Log entry, crystals that contain silicon: densities of states near the Fermi level

This table holds the densities of states near the Fermi level for 11 crystals that contain silicon. None of it is measured: the numbers were computed with LDA, using Quantum ESPRESSO. The atomic positions and cell shapes used here were obtained earlier with PBE. Keep in mind that the mean atomic mass is fixed by the formula and is not an output of the calculations. Calculations of this kind do not tell us whether all of these crystals can be made, and some of them exist only on paper.

```
crystal           DOS within 0.2 eV of the Fermi level (states/eV per atom)  mean atomic mass (u)
PtSi (Pnma)                                                           0.236                111.58
ZrTiSi4 (Amm2)                                                        0.239                 41.91
Fe3Si (Fm-3m)                                                         0.809                 48.91
NiPdPt2Si4 (Pm)                                                       0.303                 83.45
NiPt2IrSi4 (Pm)                                                       0.256                 94.18
Nb2CrSi6 (C222)                                                       0.423                 45.15
TiSi (Pnma)                                                           0.320                 37.98
Co2NiSi6 (P-3m1)                                                      0.236                 38.34
Zr2NiPtSi4 (Pm)                                                       0.290                 68.57
TaSi2 (Cmcm)                                                          0.428                 79.04
SnGeSiC (P3m1)                                                        0.077                 57.86
```

No crystal in the table has a density of states near the Fermi level above that of Fe3Si (0.809 states/eV per atom) or below that of SnGeSiC (0.077 states/eV per atom). Do not look for a trend between the density of states near the Fermi level and the mean atomic mass here, because the table does not show one.